The following values of the density, formation energy and volume per atom refer to 11 crystals of space group R-3m and were obtained from PET-MAD-S 1.6+D3(BJ) calculations performed with UPET 0.3.1. Unlike the other columns, the mean atomic mass is obtained from the formula alone and not from the calculations.

```
crystal,density (g/cm³),formation energy (eV/atom),volume per atom (Å³),mean atomic mass (u)
KYF4,3.61,-4.0600,15.660,34
RbYF4,4.14,-4.0355,16.739,42
CsYF4,4.54,-4.0107,18.162,50
NaYF4,3.82,-4.0001,13.606,31
SrPbF4,6.17,-3.4595,16.640,62
SrCaI2F2,4.23,-3.0456,27.435,70
BaSrI2F2,4.61,-3.0066,31.054,86
LiLaBr4,4.66,-1.9146,27.654,78
Sc3Al4GaN8,4.69,-1.6329,9.395,27
Bi2Te3,7.60,-0.2914,35.006,160
GaInN2,8.12,-0.0877,10.868,53
```

- The density and the formation energy tend to increase together: where the density is higher, the formation energy is mostly higher too.
- The tendency does not hold for SrPbF4 and BaSrI2F2. With a density of 6.17 g/cm³, SrPbF4 exceeds BaSrI2F2 (4.61 g/cm³) in this respect, but its formation energy of -3.4595 eV/atom is lower than that of BaSrI2F2, which is -3.0066 eV/atom.
- The formation energy ranges from -4.0600 eV/atom for KYF4 to -0.0877 eV/atom for GaInN2.